Listed below are 6 crystals of three elements, each with its volume per atom, band gap and effective hole mass as calculated with PBE in Quantum ESPRESSO.

| crystal | volume per atom (Å³) | band gap (eV) | hole mass (mₑ) |
|---|---|---|---|
| LiNbO3 (C2/m) | 12.62 | 3.648 | 1.657 |
| Li7AgO4 (P-43m) | 9.58 | 2.408 | 1.856 |
| Al4As3P (P3m1) | 22.85 | 1.627 | 0.300 |
| SrPbO2 (P4/mmm) | 17.84 | 0.366 | 0.120 |
| GaIn5P6 (P3m1) | 25.46 | 0.361 | 0.122 |
| ZnHgS2 (P3m1) | 23.37 | 0.341 | 0.160 |

As a rule, the band gap tends to be smaller where the volume per atom is larger. One exception is LiNbO3: its volume per atom is larger than that of Li7AgO4 (12.62 Å³ against 9.58 Å³), yet its band gap, 3.648 eV, is larger than that of Li7AgO4, 2.408 eV. Of the crystals listed, LiNbO3 has the largest band gap, 3.648 eV, and ZnHgS2 the smallest, 0.341 eV.

Band gaps calculated with PBE are usually smaller than measured ones.